Elastic constant C11, lattice parameter a and isotopically pure lattice thermal conductivity at 300 K for a set of crystals with the half-Heusler structure

We ran PBEsol calculations in VASP for 12 crystals with the half-Heusler structure and report their elastic constant C11, lattice parameter a and isotopically pure lattice thermal conductivity at 300 K in the following table.

| crystal | C11 (GPa) | a (Å) | lattice thermal conductivity at 300 K, single isotopes (W/(m K)) |
|---|---|---|---|
| HfPdSi | 219.53 | 6.00 | 42.5 |
| TiPdGe | 193.43 | 5.88 | 29.8 |
| HfPtSi | 248.41 | 6.04 | 28.2 |
| ZrPdSi | 213.78 | 6.04 | 26.8 |
| TiCoBi | 247.14 | 5.95 | 25.1 |
| TaCoSn | 332.75 | 5.89 | 21.8 |
| ZrCoBi | 260.61 | 6.14 | 17.7 |
| VRuSb | 254.78 | 5.97 | 15.7 |
| YNiSb | 207.39 | 6.27 | 9.8 |
| LuPdSb | 160.73 | 6.44 | 8.9 |
| YNiBi | 185.12 | 6.39 | 8.6 |
| LaPtSb | 166.89 | 6.76 | 1.3 |

At the top of the range in isotopically pure lattice thermal conductivity at 300 K sits HfPdSi with 42.5 W/(m K), and at the bottom LaPtSb with 1.3 W/(m K). As a rule, the lattice parameter a tends to be smaller where the isotopically pure lattice thermal conductivity at 300 K is higher. Against the tendency, the lattice parameter a of HfPdSi is larger than that of TaCoSn (6.00 Å against 5.89 Å), even though HfPdSi has the higher isotopically pure lattice thermal conductivity at 300 K (42.5 W/(m K) against 21.8 W/(m K)). HfPtSi and VRuSb are another exception. HfPtSi has the higher isotopically pure lattice thermal conductivity at 300 K (28.2 W/(m K) against 15.7 W/(m K)), yet its lattice parameter a is larger than that of VRuSb (6.04 Å against 5.97 Å).